Crystals that contain tin: static permittivity and maximum zone-centre phonon frequency without LO shift

We calculated static permittivity and maximum zone-centre phonon frequency without LO shift for 17 crystals that contain tin. The method was PBE+D3(BJ). The program was VASP 6.6.1. The results are listed below.

| crystal | structure | static relative permittivity | max. phonon at Γ, no LO shift (cm⁻¹) |
|---|---|---|---|
| ZnCd2SnO4 | Amm2 | 32 | 447.29 |
| SrSnO2 | P4mm | 25 | 361.74 |
| ZrSn2S6 | P-3m1 | 22 | 355.25 |
| ZnSnS2 | Cm | 20 | 304.89 |
| ZnSn5O6 | Pmm2 | 18 | 533.55 |
| ZnSn5O6 | Pm | 17 | 511.45 |
| PtSn2S6 | P-3m1 | 16 | 357.78 |
| SnS2 | CdI2 type | 15 | 334.72 |
| SnO | Pmn2_1 | 15 | 462.98 |
| MgSn3O4 | Amm2 | 15 | 565.14 |
| PtSnS4 | P3m1 | 15 | 353.31 |
| SnS2 | P6_3mc | 15 | 351.98 |
| ZnSnO2 | P4mm | 13 | 518.08 |
| MgSnO2 | I4mm | 9 | 570.07 |
| SnF4 | I4/mmm | 9 | 644.62 |
| SnCl4 | P2/c | 8 | 351.17 |
| CdSnBr6 | R3 | 8 | 206.77 |

The static permittivity does not follow the maximum zone-centre phonon frequency without LO shift in any clear way here. For the 5 crystals that contain zinc, the static permittivity averages 20. For all others it averages 14. ZrSn2S6 and SnCl4 share almost the same maximum zone-centre phonon frequency without LO shift: 355.25 cm⁻¹ against 351.17 cm⁻¹. Their static permittivity differs clearly: 22 against 8.